Recorded below are the substitution energy and density of states near the Fermi level of 7 point defects in crystals that contain tin. Every value was calculated with r2SCAN+D3(BJ) using VASP.

```
crystal     crystal structure                      defect  substitution energy (eV)  DOS within 0.4 eV of the Fermi level (states/eV per atom)
SnO                    P4/nmm   N-doped, cell of 32 atoms                     3.282                                                      0.083
Pt3SnSe6S2               P3m1  Sb-doped, cell of 48 atoms                     0.331                                                      0.162
Pt2SnSe6                P-3m1  Cl-doped, cell of 36 atoms                     0.499                                                      0.164
GeSn2Se6                P-3m1  Bi-doped, cell of 36 atoms                     1.136                                                      0.167
TaSn2SeS5                P3m1  Br-doped, cell of 36 atoms                    -0.319                                                      0.181
TiSnSe4                  P2/m  Bi-doped, cell of 24 atoms                     0.641                                                      0.249
WMo2SnTe8                  Pm  As-doped, cell of 24 atoms                     0.514                                                      0.425
```

The density of states near the Fermi level ranges from 0.083 states/eV per atom for N-doped SnO to 0.425 states/eV per atom for As-doped WMo2SnTe8. The density of states near the Fermi level and the substitution energy show no evident connection here. The defects considered carry no charge. Their energies are stated for atoms exchanged with the pure elements.